The table below collects the band gap and isotopically pure lattice thermal conductivity at 300 K of 7 crystals of space group I-4m2 that contain arsenic, all of them calculated with PBEsol in VASP 6.6.1.

| crystal | band gap (eV) | lattice thermal conductivity at 300 K, single isotopes (W/(m K)) |
|---|---|---|
| Ga3In2As5 | 0.00 | 14.8 |
| Al2BAs3 | 0.69 | 39.0 |
| Al3AsP2 | 1.35 | 42.1 |
| Ga3SbAs2 | 0.00 | 20.5 |
| Ga3As2P | 0.83 | 32.9 |
| Al2GaAs2P | 1.29 | 28.4 |
| Ga2InSb2As | 0.00 | 9.0 |

The isotopically pure lattice thermal conductivity at 300 K broadly follows the band gap, so that crystals whose band gap is larger tend to have an isotopically pure lattice thermal conductivity at 300 K that is higher too. The tendency does not hold everywhere. Compared with Al2BAs3, Al2GaAs2P has the larger band gap (1.29 eV against 0.69 eV) but an isotopically pure lattice thermal conductivity at 300 K that is lower, 28.4 W/(m K) against 39.0 W/(m K).